# Results for the maximum shift of a host atom and outward shift of the neighbours of point defects in crystals that contain nickel

The table lists the maximum shift of a host atom and outward shift of the neighbours of 9 point defects in crystals that contain nickel, calculated with MACE-MPA-0 in MACE 0.3.16.

```
crystal      crystal structure                                                       defect  max. shift of a host atom (Å)  mean outward shift of neighbours (Å)
La2InNi2                P4/mbm                                 In vacancy, cell of 29 atoms                           0.27                                 0.056
Co2NiSi6                 P-3m1                                 Co vacancy, cell of 35 atoms                           0.18                                -0.067
Ti2NiPtSi2              Pmc2_1                   Si vacancy (site 2 of 2), cell of 23 atoms                           0.15                                -0.081
Ti4Ni3IrSi4                 Pm            Ir-on-Ni antisite (site 3 of 3), cell of 24 atoms                           0.10                                 0.022
NiPd                      C2/m  Pd-on-Ni antisite (next to 7 Ni and 5 Pd), cell of 24 atoms                           0.09                                 0.048
Co3NiSi8                  Cmmm  Co-on-Si antisite (next to 2 Co and 2 Ni), cell of 24 atoms                           0.08                                 0.053
NiMoSi            half-Heusler                                 Si vacancy, cell of 23 atoms                           0.08                                 0.045
NiRuGe4                   R-3m                          Ru-on-Ni antisite, cell of 24 atoms                           0.05                                 0.047
Al2NiCu                 P4/mmm                          Cu-on-Ni antisite, cell of 32 atoms                           0.03                                 0.032
```

We found no systematic connection between the maximum shift of a host atom and the outward shift of the neighbours here. The maximum shift of a host atom ranged from 0.03 Å for the Cu-on-Ni antisite in Al2NiCu to 0.27 Å for the In vacancy in La2InNi2.